Computed volume per atom and density for a set of crystals of four elements

Each row gives the calculated volume per atom and density for one of 11 crystals of four elements. The calculations used PBE+D3(BJ), run in VASP.

\begin{tabular}{lrrr}
\hline
crystal & structure & volume per atom (Å³) & density (g/cm³) \\
\hline
NbW2MoSe8 & Pmm2 & 20.08 & 8.191 \\
Bi2Sb2Te5Se & Pm & 31.76 & 7.207 \\
Zr2HfTaS8 & P3m1 & 20.83 & 5.304 \\
ZrHfTi2Se8 & Pmm2 & 23.97 & 5.758 \\
RbNaBr2O8 & R3m & 21.05 & 2.606 \\
Zr2Te2SeS & P3m1 & 25.94 & 5.879 \\
Al4SbAs2P & Amm2 & 23.60 & 3.610 \\
Al4TeSe2S & P3 & 25.20 & 3.505 \\
TiWTe2Se2 & P-6m2 & 22.39 & 7.973 \\
ScCuI2F2 & P4mm & 21.30 & 5.201 \\
Ti2Re2TeSe7 & Pm & 20.69 & 7.681 \\
\hline
\end{tabular}

- The largest volume per atom in the table belongs to Bi2Sb2Te5Se (31.76 Å³), the smallest to NbW2MoSe8 (20.08 Å³).
- No clear relation between volume per atom and density is apparent in this table.
- The density follows from two quantities: the mean atomic mass in u and the volume per atom in Å³. Their ratio, multiplied by 1.6605, is the density in g/cm³.
- For the 5 entries that contain tellurium, the mean volume per atom comes to 25.20 Å³. For the rest it is 21.80 Å³.
- RbNaBr2O8 and ScCuI2F2 have nearly the same volume per atom, 21.05 Å³ and 21.30 Å³, but clearly different densities, 2.606 g/cm³ and 5.201 g/cm³.